Crystals that contain aluminium: calculated effective hole mass and band gap

For 6 crystals that contain aluminium I calculated the effective hole mass and band gap with r2SCAN+D3(BJ)-ATM, running the calculations in the unnamed plane-wave code. The results are in the table that follows. Before these calculations, I relaxed the crystal structures with PBE. The mean atomic mass is not a result of the calculations. It follows from the formula.

| crystal | mean atomic mass (u) | hole mass (mₑ) | band gap (eV) |
|---|---|---|---|
| MgAlInO4 (R3m) | 32.87 | 2.660 | 3.062 |
| Al7Ga2InP10 (Pm) | 37.64 | 0.391 | 1.780 |
| Al2GaIn2P5 (Pm) | 50.82 | 0.268 | 1.598 |
| Al2Ga3AsP4 (R3m) | 46.20 | 0.253 | 1.647 |
| AlGaIn3P5 (Pm) | 59.60 | 0.240 | 1.135 |
| Al2SbAs (P-4m2) | 62.66 | 0.213 | 1.064 |

As a tendency, the band gap and the effective hole mass rise together in this table. Compare Al2Ga3AsP4 with Al2GaIn2P5. Although Al2Ga3AsP4 has the larger band gap, 1.647 eV against 1.598 eV, its effective hole mass of 0.253 mₑ is smaller than that of Al2GaIn2P5, 0.268 mₑ. Of all the crystals here, MgAlInO4 has the largest effective hole mass (2.660 mₑ), while Al2SbAs has the smallest (0.213 mₑ). I should add that such calculations leave open whether each of these crystals can be made. Some of them exist only on paper.